## Table of lattice parameter b, lattice parameter a and density for crystals of space group P2 that contain oxygen

The table gives calculated values for 8 crystals of space group P2 that contain oxygen. It shows the lattice parameter b, lattice parameter a and density. We used PBE in GPAW for all of them. Volumes from PBE are usually a bit larger than measured. This makes the densities slightly too low.

<table>
<tr><th>crystal</th><th>b (Å)</th><th>a (Å)</th><th>density (g/cm³)</th></tr>
<tr><td>InCu3O2</td><td>4.39</td><td>4.685</td><td>5.780</td></tr>
<tr><td>MgCuW2O8</td><td>5.80</td><td>4.715</td><td>7.169</td></tr>
<tr><td>MgZnW2O8</td><td>5.78</td><td>4.734</td><td>7.156</td></tr>
<tr><td>GePbCO6</td><td>5.65</td><td>4.841</td><td>4.992</td></tr>
<tr><td>ZrHfSi2O8</td><td>5.38</td><td>5.325</td><td>5.469</td></tr>
<tr><td>ZrSiGeO6</td><td>6.18</td><td>5.379</td><td>2.839</td></tr>
<tr><td>ZrTiGe2O8</td><td>5.44</td><td>5.427</td><td>4.757</td></tr>
<tr><td>SnSiO4</td><td>5.15</td><td>5.856</td><td>3.685</td></tr>
</table>

The lattice parameter b is largest for ZrSiGeO6, at 6.18 Å. It is smallest for InCu3O2, at 4.39 Å. For these crystals, the lattice parameter b does not follow the lattice parameter a in any clear way. Compare InCu3O2 and MgCuW2O8. Their lattice parameter a is nearly equal, at 4.685 Å and 4.715 Å. Their lattice parameter b differs clearly, at 4.39 Å and 5.80 Å. The 3 crystals that contain germanium have a mean lattice parameter b of 5.76 Å. For the rest, the mean is 5.30 Å.